The table below lists the net spin moment per atom, surface energy and density of states near the Fermi level of 7 films with (10-10) faces that contain nickel, which I calculated with PBEsol in the unnamed code.

```
crystal,crystal structure,film,net moment per atom (μB),surface energy (J/m²),DOS within 0.2 eV of the Fermi level (states/eV per atom)
Ni(10-10),hcp,8.5 Å,0.671,2.3,1.754
NiPd(10-10),R-3m,6.1 Å,0.552,2.0,1.615
Co3Ni2Ir(10-10),P-3m1,8.8 Å,1.117,2.6,1.279
FeNi(10-10),R-3m,3.6 Å,1.779,2.7,1.185
FeCo8Ni3(10-10),P-31m,7.4 Å,1.533,2.9,1.185
InNi3(10-10),P6_3/mmc,9.1 Å,0.158,1.5,1.074
Ni2Cu7(10-10),P-31m,3.7 Å,0.113,2.2,0.577
```

Broadly, I see surface energy and net spin moment per atom rising and falling together here, in the sense that a higher surface energy tends to come with a larger net spin moment per atom. Not every pair fits. For FeCo8Ni3(10-10) and FeNi(10-10) the surface energy is 2.9 J/m² and 2.7 J/m², the net spin moment per atom 1.533 μB and 1.779 μB, so FeCo8Ni3(10-10) has the smaller net spin moment per atom in spite of its higher surface energy. I find the highest surface energy for FeCo8Ni3(10-10), at 2.9 J/m², and the lowest for InNi3(10-10), at 1.5 J/m².